The table lists the defect formation energy, maximum shift of a host atom and outward shift of the neighbours of 18 point defects in crystals that contain niobium. All values were calculated with MACE-MPA-0 in MACE 0.3.16.

```
crystal	crystal structure	defect	defect formation energy (eV)	max. shift of a host atom (Å)	mean outward shift of neighbours (Å)
ZrHf3Nb4N8	P-6m2	Hf-on-Nb antisite (site 2 of 2), cell of 32 atoms	-1.484	0.01	0.001
TaNb3N4	C2	Ta-on-Nb antisite (site 2 of 2), cell of 32 atoms	-0.037	0.02	-0.021
TaNbN2	Pmm2	Nb-on-Ta antisite, cell of 32 atoms	0.018	0.02	0.021
NbMo	Cmmm	Nb-on-Mo antisite, −1.5% biaxial strain in the (100) plane, cell of 32 atoms	0.075	0.03	0.024
NbAl10Mo	R-3	Mo-on-Al antisite (next to 9 Al and 3 Nb), cell of 48 atoms	0.245	0.05	-0.007
Nb6AsP5	C2	As-on-P antisite (site 2 of 3), cell of 36 atoms	0.684	0.04	0.033
Nb2CO	R-3m	Nb vacancy, cell of 27 atoms	1.024	0.18	0.092
NbP	I4_1md	Nb vacancy, cell of 35 atoms	1.051	0.06	-0.048
HfNbCN	R3m	C vacancy, cell of 27 atoms	1.319	0.08	0.068
Nb2AlCu	Pmmm	Nb-on-Al antisite, cell of 32 atoms	1.394	0.04	0.020
TaNb3Sb4	Pmm2	Sb-on-Ta antisite, cell of 32 atoms	1.576	0.19	0.097
Nb4Sn3	I4/mmm	Sn-on-Nb antisite (14-fold site), cell of 35 atoms	1.923	0.13	0.050
NbN	WC type	Nb vacancy, cell of 53 atoms	2.385	0.09	0.071
Ba3HfNb2O9	P4/mmm	Ba vacancy (site 2 of 2), cell of 29 atoms	2.673	0.05	0.030
Nb3Te4	P6_3/m	Te-on-Nb antisite, cell of 28 atoms	3.158	0.28	0.130
TaNbMo2	I4/mmm	Nb vacancy, −3% biaxial strain in the (001) plane, cell of 31 atoms	3.371	0.09	-0.044
Y2TaNbO8	P2	Ta-on-Y antisite (site 2 of 2), cell of 24 atoms	4.449	0.40	-0.090
Ti3NbO8	P2/m	O vacancy (site 2 of 4), cell of 23 atoms	5.055	0.35	0.242
```

The defect formation energy mostly follows the maximum shift of a host atom. A larger maximum shift of a host atom usually comes with a higher defect formation energy. The Nb vacancy in Nb2CO and the Ba vacancy in Ba3HfNb2O9 go against this. Although the Nb vacancy in Nb2CO has the larger maximum shift of a host atom of the two (0.18 Å and 0.05 Å), its defect formation energy of 1.024 eV is lower than the 2.673 eV of the Ba vacancy in Ba3HfNb2O9. The defect formation energy ranges from −1.484 eV for the Hf-on-Nb antisite in ZrHf3Nb4N8 to 5.055 eV for the O vacancy in Ti3NbO8. The 4 crystals that contain oxygen have a mean defect formation energy of 3.300 eV. For the others, the mean is 1.120 eV. Each defect is neutral, and its energy assumes that atoms are exchanged with the pure elements.